Results for crystals that contain zirconium: formation energy and minimum direct gap

Calculated formation energy and minimum direct gap are given for 15 crystals that contain zirconium. The calculations used PBEsol and were run in Quantum ESPRESSO 7.5. The mean atomic mass requires no calculation beyond the formula of each crystal.

| crystal | formation energy (eV/atom) | mean atomic mass (u) | minimum direct gap (eV) |
|---|---|---|---|
| LiZr2BiO6 (R3) | −2.657 | 49 | 3.13 |
| Ba3ZrTi2O9 (Cmmm) | −3.269 | 50 | 2.18 |
| Zr5SiN8 (I-4) | −1.418 | 43 | 1.60 |
| Zr2HfTiO8 (R-3m) | −3.357 | 45 | 2.07 |
| Zr2HfTiO8 (Cmm2) | −3.399 | 45 | 2.66 |
| Zr2HfTiSe8 (Amm2) | −1.145 | 87 | 0.54 |
| Zr3TiO8 (Amm2) | −3.372 | 37 | 2.87 |
| ZrHf3O8 (C222) | −3.566 | 63 | 4.35 |
| Zr3HfS8 (Amm2) | −1.414 | 59 | 0.85 |
| Mg2ZrO4 (Imma) | −3.034 | 29 | 3.89 |
| Zr4TiO10 (R-3m) | −3.370 | 38 | 2.15 |
| Zr2SiGeO8 (Cmmm) | −2.746 | 34 | 1.29 |
| ZrWO5 (I4mm) | −2.570 | 51 | 1.38 |
| ScZr2AgO6 (I-42m) | −2.796 | 43 | 1.99 |
| ZrGe3O8 (I-42m) | −2.049 | 36 | 1.89 |

The largest minimum direct gap in the table belongs to ZrHf3O8 (4.35 eV), the smallest to Zr2HfTiSe8 (0.54 eV). There is a tendency for the minimum direct gap to be smaller in crystals whose formation energy is higher, with some exceptions. LiZr2BiO6 and Zr2HfTiO8 (R-3m) do not follow this tendency. LiZr2BiO6 has the higher formation energy (−2.657 eV/atom against −3.357 eV/atom), but its minimum direct gap (3.13 eV) is larger than that of Zr2HfTiO8 (R-3m) (2.07 eV). Splitting the table by whether the crystals contain oxygen gives mean minimum direct gaps of 2.49 eV for those 12 crystals and 1.00 eV for the others.